# Crystals that contain tin compared by mean nearest-neighbour distance and formation energy

The table below lists the mean nearest-neighbour distance and formation energy of 9 crystals that contain tin, all calculated with PBE in VASP.

| crystal | mean nearest-neighbour distance (Å) | formation energy (eV/atom) |
|---|---|---|
| MgSnO2 (Cm) | 1.99 | −1.8135 |
| RbKLa2Sn4O12 (I4/mmm) | 2.22 | −2.1002 |
| Mg3SnO (Pm-3m) | 2.37 | −1.0441 |
| Ge2Sn (P3m1) | 2.59 | 0.0446 |
| AlCuSnAs2 (Pmmm) | 2.63 | 0.1926 |
| SiGeSn3 (R3m) | 2.63 | 0.0936 |
| Si3Sn5 (P3m1) | 2.66 | 0.1987 |
| CuAg2Sn (P3m1) | 2.77 | 0.1565 |
| Li4In2SnPb (R-3m) | 2.96 | −0.2989 |

- The mean nearest-neighbour distance ranges from 1.99 Å for MgSnO2 up to 2.96 Å for Li4In2SnPb.
- There is a general tendency for the formation energy to be higher where the mean nearest-neighbour distance is larger, with some exceptions.
- Li4In2SnPb doesn't fit that tendency. Its mean nearest-neighbour distance is larger than that of AlCuSnAs2 (2.96 Å against 2.63 Å), yet its formation energy is lower (−0.2989 eV/atom against 0.1926 eV/atom).